The following table lists 6 point defects in crystals that contain sulfur together with their maximum atomic spin moment and distance to the site's neighbours, values that were obtained from PBEsol calculations carried out in VASP.

| crystal | crystal structure | defect | max. spin moment of an atom (μB) | mean distance to neighbours (Å) |
|---|---|---|---|---|
| Fe2S3O12 | R-3 | Al-doped, cell of 34 atoms | 4.05 | 1.89 |
| MgSO4 | Pnma | 3.12% N | 0.50 | 1.56 |
| Na2SO4 | Fddd | Cd-doped, cell of 28 atoms | 0.36 | 2.60 |
| CoS | NiAs type | Bi-doped, cell of 36 atoms | 0.26 | 2.63 |
| NaLuS2 | R-3m | As-doped, cell of 28 atoms | 0.25 | 2.84 |
| MoS2 | – | 12.5% Sb, sheet | 0.13 | 2.78 |

Within this set, As-doped NaLuS2 has the largest distance to the site's neighbours, at 2.84 Å, whereas MgSO4 with 3.12% N has the smallest distance to the site's neighbours, at 1.56 Å. Looking across the table, the maximum atomic spin moment is mostly smaller where the distance to the site's neighbours is larger, even if this does not hold for every pair of crystals. Al-doped Fe2S3O12 runs against this tendency: its distance to the site's neighbours of 1.89 Å is larger than that of MgSO4 with 3.12% N (1.56 Å), yet its maximum atomic spin moment, 4.05 μB, is larger than the 0.50 μB found for MgSO4 with 3.12% N. Averaging the distance to the site's neighbours separately gives 2.02 Å for the 3 crystals that contain oxygen and 2.75 Å for the rest of the table.